# Table of surface energy and band gap for films that contain tellurium

Listed here are 9 films that contain tellurium together with their surface energy and band gap, each obtained from a PBEsol calculation in VASP.

| crystal | crystal structure | film | surface energy (J/m²) | band gap (eV) |
|---|---|---|---|---|
| PdTeSe(11-20) | P3m1 | 5.8 Å | 0.732 | 0.00 |
| PdPtTe2(11-20) | R3m | 6.0 Å | 0.598 | 0.00 |
| Pb5TeSe4(100) | C2/m | 6.3 Å | 0.514 | 0.48 |
| SnPb2Te2Se(10-10) | P-3m1 | 15.4 Å | 0.423 | 0.42 |
| Sn2TeSe(100) | C2/m | 7.1 Å | 0.411 | 0.00 |
| Bi2TeSe(11-20) | R-3m | 7.0 Å | 0.383 | 0.00 |
| Sn2Sb2Te4Se(010) | Cm | 6.1 Å | 0.174 | 0.51 |
| CdHg4Te5(11-20) | R3m | 4.6 Å | 0.161 | 1.40 |
| GeSnSb2Te3Se2(010) | Cm | 5.9 Å | 0.157 | 0.74 |

Of all entries, GeSnSb2Te3Se2(010) has the lowest surface energy at 0.157 J/m², and PdTeSe(11-20) the highest at 0.732 J/m². Taken as a whole, the table shows a tendency for the surface energy to be lower in crystals whose band gap is larger. Pb5TeSe4(100) goes against this trend. Its band gap is larger than that of Bi2TeSe(11-20), 0.48 eV against 0.00 eV. Yet its surface energy is higher, 0.514 J/m² against 0.383 J/m². Among the 4 crystals that contain tin, the surface energy averages 0.291 J/m², while the others average 0.478 J/m².